For 9 crystals that contain tantalum, the volume per atom and density were calculated with PBE, using VASP. The table collects the results. Mean atomic masses are given by the formula of each crystal and are not results of the calculations.

| crystal | structure | volume per atom (Å³) | mean atomic mass (u) | density (g/cm³) |
|---|---|---|---|---|
| TaRuGe3 | P6/mmm | 23.9 | 99.98 | 6.95 |
| TaH4 | R-3m | 9.1 | 37.00 | 6.72 |
| Ta2NbO3 | P6/mmm | 12.3 | 83.80 | 11.31 |
| Ta5W3 | P-1 | 17.6 | 182.03 | 17.14 |
| Ta5AlN6 | P4/mmm | 10.5 | 84.65 | 13.35 |
| TaCl2F | P6_3mc | 21.4 | 67.71 | 5.26 |
| TaW4 | I4/m | 16.9 | 183.26 | 18.00 |
| ZrTa2N4 | P2/m | 12.4 | 72.74 | 9.78 |
| Sm3Ta | Pm-3n | 28.5 | 158.01 | 9.20 |

The density ranges from 5.26 g/cm³ for TaCl2F to 18.00 g/cm³ for TaW4. There is a tendency for the mean atomic mass to be higher in crystals whose density is higher. Ta2NbO3 and TaRuGe3 go against the tendency. With 11.31 g/cm³ against 6.95 g/cm³, the density of Ta2NbO3 is higher, while its mean atomic mass, 83.80 u, is lower than that of TaRuGe3, 99.98 u. For TaRuGe3 the mean atomic mass is larger than for Ta2NbO3, but the volume per atom is larger still, 23.9 Å³ against 12.3 Å³. Density being mean atomic mass over volume per atom, TaRuGe3 ends up the less dense crystal.